Computed net spin moments per atom for crystals of space group Pm that contain germanium

I've put the net spin moments per atom of 13 crystals of space group Pm that contain germanium into the table below. The figures come from PBE calculations run in VASP. Just to be clear, the mean atomic masses are not computed results but are simply derived from the formulae.

```
crystal,mean atomic mass (u),net moment per atom (μB)
Co3IrSiGe,78,0.28
Co3PdSiGe,64,0.31
Co3RuSiGe,63,0.13
Ca6NiAu14Ge7,127,0.00
Mn4CoNi3Ge4,62,1.02
Co2PdRuGe4,77,0.13
Co8Si3Ge,52,0.25
CoPd5SiGe2,85,0.12
Co3NiSiGe,56,0.28
Co2Pd4SiGe2,80,0.18
ZrNbNi2Ge2,74,0.00
Mn2Cu4SiGeS8,45,0.62
CdNi3Ge4O8,44,0.37
```

Broadly, the larger the net spin moment per atom, the lower the mean atomic mass, though the rule is not strict. Take Co3IrSiGe and Co3RuSiGe, which do not fit: the net spin moment per atom of Co3IrSiGe is larger (0.28 μB, against 0.13 μB for Co3RuSiGe), whilst its mean atomic mass is higher (78 u, against 63 u).